**On the band gap, ionisation energy, surface energy and electron affinity of films with (110) faces that contain oxygen**

Using CP2K with LDA, the band gap, ionisation energy, surface energy and electron affinity were computed for 9 films with (110) faces that contain oxygen. The table below summarises the results.

| crystal | crystal structure | film | band gap (eV) | ionisation energy (eV) | surface energy (J/m²) | electron affinity (eV) |
|---|---|---|---|---|---|---|
| ScAsO4(110) | I4_1/amd | 9.5 Å | 3.4 | 8.1 | 1.078 | 4.67 |
| YPO4(110) | I4_1/amd | 9.7 Å | 4.8 | 7.7 | 1.209 | 2.92 |
| TiO2(110) | I4_1/amd | 6.7 Å | 2.2 | 6.7 | 1.670 | 4.59 |
| ZnO(110) | zinc blende | 6.4 Å | 1.4 | 6.3 | 1.222 | 4.93 |
| ZrO2(110) | I4_1/amd | 4.2 Å | 2.7 | 5.6 | 2.029 | 2.88 |
| MgZnO2(110) | P4/mmm | 4.3 Å | 1.2 | 4.7 | 1.038 | 3.58 |
| MgO(110) | rock salt | 8.8 Å | 1.8 | 4.7 | 2.620 | 2.90 |
| LaSO(110) | Cmce | 5.4 Å | 1.9 | 4.0 | 1.191 | 2.07 |
| CsKO(110) | half-Heusler | 4.7 Å | 1.0 | 2.4 | 0.213 | 1.47 |

The band gap and the ionisation energy generally rose together: a larger band gap mostly went with a higher ionisation energy. Compared with ZnO(110), LaSO(110) had a larger band gap, 1.9 eV against 1.4 eV, and yet a lower ionisation energy, 4.0 eV against 6.3 eV, contrary to the tendency. The band gap ranged from 1.0 eV for CsKO(110) to 4.8 eV for YPO4(110).